**Effective electron mass, effective hole mass and band gap for crystals of three elements**

The values in the table are not measured but calculated: effective electron mass, effective hole mass and band gap for 6 crystals of three elements, obtained with revPBE in SIESTA. A relaxation with r2SCAN preceded these calculations and provided the crystal structures.

| crystal | structure | electron mass (mₑ) | hole mass (mₑ) | band gap (eV) |
|---|---|---|---|---|
| SiGe3O8 | C2 | 0.536 | 2.721 | 4.0 |
| SiGeO4 | C222_1 | 0.570 | 2.598 | 4.6 |
| Si3GeO8 | C2 | 0.661 | 2.362 | 5.0 |
| ScInO3 | R32 | 0.363 | 1.447 | 3.0 |
| HfTiS4 | Pc | 0.865 | 0.410 | 0.4 |
| ScAuC | P6_3mc | 0.304 | 0.364 | 0.4 |

In this set, no crystal has an effective hole mass above that of SiGe3O8 (2.721 mₑ), and none has one below that of ScAuC (0.364 mₑ). As a rule, the effective hole mass and the band gap rise together here, although the rule need not hold for every pair. Check SiGe3O8 and Si3GeO8 for yourself. SiGe3O8 has the larger effective hole mass (2.721 mₑ, against 2.362 mₑ for Si3GeO8), yet its band gap (4.0 eV) is smaller than that of Si3GeO8 (5.0 eV).

Keep in mind that revPBE tends to give band gaps smaller than those measured.